The table lists the defect formation energy and maximum gap near the Fermi level of 7 oxygen interstitials, calculated with PBE in CP2K.

| crystal | crystal structure | defect | defect formation energy (eV) | max. gap near the Fermi level (eV) |
|---|---|---|---|---|
| Si5Ge3 | R3m | O interstitial, cell of 33 atoms | -1.639 | 0.567 |
| LuNiSb | half-Heusler | O interstitial, cell of 25 atoms | -1.185 | 0.212 |
| ZnCdTe2 | P3m1 | O interstitial, cell of 37 atoms | -0.188 | 0.635 |
| SnSiO4 | P2_1 | O interstitial, cell of 25 atoms | 1.387 | 1.647 |
| MgZnO2 | P-4m2 | O interstitial, cell of 33 atoms | 1.482 | 1.839 |
| HfTiSi2O8 | Cmmm | O interstitial, cell of 25 atoms | 1.760 | 1.780 |
| MgCdSn2O6 | R3 | O interstitial, cell of 41 atoms | 1.924 | 1.239 |

- Where the defect formation energy is higher, the maximum gap near the Fermi level is usually larger too.
- The O interstitial in MgCdSn2O6 has a higher defect formation energy than the O interstitial in MgZnO2 (1.924 eV against 1.482 eV). Its maximum gap near the Fermi level is nevertheless smaller: 1.239 eV against 1.839 eV.
- For the O interstitial in MgZnO2 the maximum gap near the Fermi level is 1.839 eV, the largest maximum gap near the Fermi level listed. For the O interstitial in LuNiSb it is 0.212 eV, the smallest maximum gap near the Fermi level listed.

Neutral defects only. The reference for exchanged atoms is the pure elements.